### Calculated maximum atomic spin moment and volume per atom of crystals that contain oxygen

The table lists the maximum atomic spin moment and volume per atom of 8 crystals that contain oxygen. The values were calculated with PBE+U in VASP. The mean atomic mass depends only on the formula. The calculations do not affect it.

```
crystal      structure  max. spin moment of an atom (μB)  volume per atom (Å³)  mean atomic mass (u)
K2V2OF10          P2/c                               0.0                  16.7                  25.7
Na6CoO4       P4_2/nmc                               2.7                  14.0                  23.7
NaCrOF3           P2_1                               2.3                  13.7                  24.7
HfNb2FeO8           P2                               3.8                  12.2                  45.7
Na2Ni2Ge2O7       Ama2                               1.8                  13.7                  32.4
FePbCO4           Cmce                               3.8                  13.5                  48.4
VAsO5           P2_1/c                               0.0                  13.9                  29.4
VAg5O4          Pmn2_1                               0.0                  16.2                  65.4
```

The maximum atomic spin moment and the volume per atom tend to move in opposite directions. A larger maximum atomic spin moment usually goes with a smaller volume per atom. Na6CoO4 and Na2Ni2Ge2O7 are an exception. Na6CoO4 has the larger maximum atomic spin moment (2.7 μB against 1.8 μB). Yet its volume per atom is larger, at 14.0 Å³ against 13.7 Å³. The volume per atom of K2V2OF10 is 16.7 Å³. This is the largest value in the table. The volume per atom of HfNb2FeO8 is the smallest, at 12.2 Å³.

The calculations say nothing about whether every crystal here can be made. Some have so far been described only on paper.